## Summary of calculated band gap, mean nearest-neighbour distance, formation energy and density in crystals of four elements

Below are 7 crystals of four elements with their band gap, mean nearest-neighbour distance, formation energy and density, each calculated with r2SCAN using VASP 6.6.1. Calculations of this kind do not show whether all of these crystals can be made. Some of them exist only on paper.

```
crystal      structure  band gap (eV)  mean nearest-neighbour distance (Å)  formation energy (eV/atom)  density (g/cm³)
CoNi5Pd2Si8         Pm           0.00                                2.282                       -0.46              6.5
NiCu4AgSn2          Pm           0.00                                2.628                        0.04              9.4
Ba2PdPbO4       I4/mmm           0.00                                2.289                       -1.92              7.7
Zn3BiAs2P        P-6m2           0.00                                2.469                        0.10              5.2
Zr3HfSe2S6          C2           0.49                                2.529                       -1.63              4.5
Ga2B3AsN4         Imm2           0.74                                1.788                       -0.35              5.3
CsRbCu2S4         C2/m           1.10                                2.506                       -0.70              2.9
```

Knowing the formation energy of a crystal here tells you little about its band gap.